**Table of mean nearest-neighbour distance and work function for single layers**

The table lists the mean nearest-neighbour distance and work function of 9 single layers, calculated with rev-vdW-DF2 in Quantum ESPRESSO.

| crystal | mean nearest-neighbour distance (Å) | work function (eV) |
|---|---|---|
| AgF2 | 2.100 | 7.329 |
| WS2 | 2.416 | 5.842 |
| TaSnS4 | 2.495 | 5.755 |
| VSe2 | 2.472 | 5.271 |
| TiMoTe4 | 2.752 | 5.236 |
| GeTeSe | 2.701 | 5.227 |
| WSe2 | 2.542 | 5.169 |
| Ti2PTe2 | 2.597 | 5.115 |
| WTe2 | 2.735 | 4.617 |

The work function ranges from 4.617 eV for WTe2 to 7.329 eV for AgF2. In most cases, a crystal with a larger mean nearest-neighbour distance has a smaller work function. Compared with Ti2PTe2, TiMoTe4 has the larger mean nearest-neighbour distance (2.752 Å against 2.597 Å) and still the larger work function (5.236 eV against 5.115 eV).